## Mean nearest-neighbour distance, formation energy and density across crystals that contain niobium

This brief covers 12 crystals that contain niobium. The mean nearest-neighbour distance, formation energy and density in the table come from my PBEsol calculations in VASP.

```json
[
  {"crystal": "TaNb4N5 (Amm2)", "mean nearest-neighbour distance (Å)": 2.2118, "formation energy (eV/atom)": -1.375, "density (g/cm³)": 9.7},
  {"crystal": "Hf3NbO8 (P2/m)", "mean nearest-neighbour distance (Å)": 2.0549, "formation energy (eV/atom)": -3.347, "density (g/cm³)": 8.6},
  {"crystal": "NbW2MoSi8 (Cmmm)", "mean nearest-neighbour distance (Å)": 2.6117, "formation energy (eV/atom)": -0.519, "density (g/cm³)": 7.9},
  {"crystal": "Ta5NbMn2S12 (P321)", "mean nearest-neighbour distance (Å)": 2.3251, "formation energy (eV/atom)": -1.139, "density (g/cm³)": 7.8},
  {"crystal": "NbC (Cmcm)", "mean nearest-neighbour distance (Å)": 2.1716, "formation energy (eV/atom)": -0.264, "density (g/cm³)": 7.3},
  {"crystal": "Nb4AlC3 (P6_3/mmc)", "mean nearest-neighbour distance (Å)": 2.2672, "formation energy (eV/atom)": -0.658, "density (g/cm³)": 7.1},
  {"crystal": "TiNbN2 (Pmm2)", "mean nearest-neighbour distance (Å)": 2.1638, "formation energy (eV/atom)": -1.475, "density (g/cm³)": 6.9},
  {"crystal": "TaNbO5 (C2/m)", "mean nearest-neighbour distance (Å)": 1.9255, "formation energy (eV/atom)": -2.825, "density (g/cm³)": 6.1},
  {"crystal": "NbAg3Se4 (Imm2)", "mean nearest-neighbour distance (Å)": 2.5089, "formation energy (eV/atom)": -0.227, "density (g/cm³)": 6.1},
  {"crystal": "TiNb3O8 (C222)", "mean nearest-neighbour distance (Å)": 1.9812, "formation energy (eV/atom)": -2.745, "density (g/cm³)": 5.4},
  {"crystal": "Ti2NbVO8 (C2/m)", "mean nearest-neighbour distance (Å)": 1.9617, "formation energy (eV/atom)": -2.869, "density (g/cm³)": 4.8},
  {"crystal": "LiScNbS4 (P2/m)", "mean nearest-neighbour distance (Å)": 2.4833, "formation energy (eV/atom)": -1.427, "density (g/cm³)": 3.5}
]
```

I find the highest formation energy for NbAg3Se4 (-0.227 eV/atom) and the lowest for Hf3NbO8 (-3.347 eV/atom). I see a tendency for a larger mean nearest-neighbour distance to go with a higher formation energy. It is not without exceptions. I note an exception in LiScNbS4 and NbC. The mean nearest-neighbour distance is 2.4833 Å for LiScNbS4 and 2.1716 Å for NbC, and the formation energy is -1.427 eV/atom and -0.264 eV/atom, so the formation energy of LiScNbS4 is lower. Averaged over the 4 crystals that contain oxygen, the formation energy is -2.947 eV/atom, against -0.886 eV/atom for the rest.